# Films that contain nitrogen: density of states near the Fermi level and work function

The following values of density of states near the Fermi level and work function were calculated for 7 films that contain nitrogen with vdW-DF, using SIESTA. The calculations used structures previously relaxed with PBE.

```
crystal,crystal structure,film,DOS within 0.2 eV of the Fermi level (states/eV per atom),work function (eV)
NbN(11-20),WC type,8.9 Å,0.572,3.75
TaMoN2(10-10),P-3m1,7.5 Å,0.453,4.18
Ti2CN(11-20),R-3m,4.5 Å,0.440,3.59
ZrHfCN(11-20),R3m,9.8 Å,0.389,2.93
TaWN2(100),Imm2,8.8 Å,0.360,4.27
ZrN(001),rock salt,6.9 Å,0.316,2.20
Al5As2N3(100),I-4m2,5.3 Å,0.102,4.09
```

The density of states near the Fermi level ranges from 0.102 states/eV per atom for Al5As2N3(100) to 0.572 states/eV per atom for NbN(11-20). In these data, the density of states near the Fermi level gives no clear indication of the work function.